For 8 films with (11-20) faces, the work function and maximum atomic spin moment were calculated with LDA using CP2K and are given below. Before the calculations, each crystal structure was relaxed with PBEsol.

```
crystal              crystal structure                    film  work function (eV)  max. spin moment of an atom (μB)
MnCdSeS(11-20)                     R3m                   5.7 Å                4.54                              4.55
VTl2CS(11-20)                    P-6m2                   6.9 Å                3.78                              1.21
CrTe(11-20)                  NiAs type                   8.1 Å                4.33                              4.08
Cr2SbTe(11-20)                   P-6m2                   4.0 Å                4.65                              3.67
Ti3V10Cr2C10(11-20)                  –  7 Å, Cr at the surface                4.19                              1.00
KTiSe2(11-20)                      R3m                   5.6 Å                3.35                              0.00
MnCrTe2(11-20)                   P-3m1                   8.2 Å                4.36                              4.22
ZnCrTe2(11-20)                    R-3m                   7.9 Å                4.38                              4.29
```

The maximum atomic spin moment spans from 0.00 μB for KTiSe2(11-20) to 4.55 μB for MnCdSeS(11-20). In most cases, the work function is larger where the maximum atomic spin moment is larger. Compared with Cr2SbTe(11-20), MnCrTe2(11-20) has a larger maximum atomic spin moment, 4.22 μB against 3.67 μB, and nevertheless a smaller work function, 4.36 eV against 4.65 eV. Crystals that contain tellurium, 4 in number, average 4.06 μB in maximum atomic spin moment, while the rest average 1.69 μB.